The table below lists the mean nearest-neighbour distance, effective electron mass and minimum direct gap of 8 crystals that contain bismuth. I calculated all values with PBEsol+D3(BJ) in SIESTA.

| crystal | mean nearest-neighbour distance (Å) | electron mass (mₑ) | minimum direct gap (eV) |
|---|---|---|---|
| Cs2NaBiF6 (Fm-3m) | 2.4388 | 1.520 | 5.20 |
| Cs2AgBiF6 (Fm-3m) | 2.4701 | 0.730 | 3.30 |
| BiSbO4 (C2/c) | 2.0361 | 0.713 | 2.62 |
| Cs2InBiF6 (Fm-3m) | 2.5151 | 0.380 | 1.58 |
| Cs2CuBiF6 (Fm-3m) | 2.3647 | 0.925 | 1.49 |
| Rb2LiBiCl6 (P4/mmm) | 2.7495 | 0.202 | 1.12 |
| Cs2LiBiCl6 (P4/mmm) | 2.7816 | 0.211 | 0.93 |
| KLiBi2O6 (R3) | 2.1555 | 0.686 | 0.32 |

The minimum direct gap and the effective electron mass largely move in step: the larger the one, the larger the other, as a rule. The rule does not hold for BiSbO4 compared with Cs2CuBiF6. Its minimum direct gap is larger (2.62 eV versus 1.49 eV), but its effective electron mass is smaller (0.713 mₑ versus 0.925 mₑ). The effective electron masses range from 0.202 mₑ for Rb2LiBiCl6 up to 1.520 mₑ for Cs2NaBiF6.